### Computed volume per atom and density of crystals of space group P3m1

The table below holds calculated values of volume per atom and density for 11 crystals of space group P3m1. All of them come from MACE-MPA-0+D3(BJ) runs in MACE.

```
crystal	volume per atom (Å³)	density (g/cm³)
Cd3HgS4	25.5	5.417
Al3Sb2As	26.6	4.148
HfPtSe2S2	21.4	7.691
MgZn2Cd3O6	14.2	5.727
MgSnN2	14.1	5.021
CuI	25.3	6.249
Mg3ZnO4	11.9	3.518
Al5InSb6	29.8	4.553
Mo2TeS3	19.2	5.990
ZrSnSeS3	23.0	4.625
AlIn3As4	27.1	5.141
```

Of all entries, HfPtSe2S2 reaches the highest density (7.691 g/cm³), while Mg3ZnO4 stays at the lowest (3.518 g/cm³). Across these crystals, the volume per atom does not follow the density in any clear way. To find the density, we divide the mean atomic mass (in u) by the volume per atom (in Å³) and multiply by 1.6605, which yields g/cm³. Crystals that contain sulfur (4 of them) reach a mean density of 5.931 g/cm³, against 4.908 g/cm³ for the rest.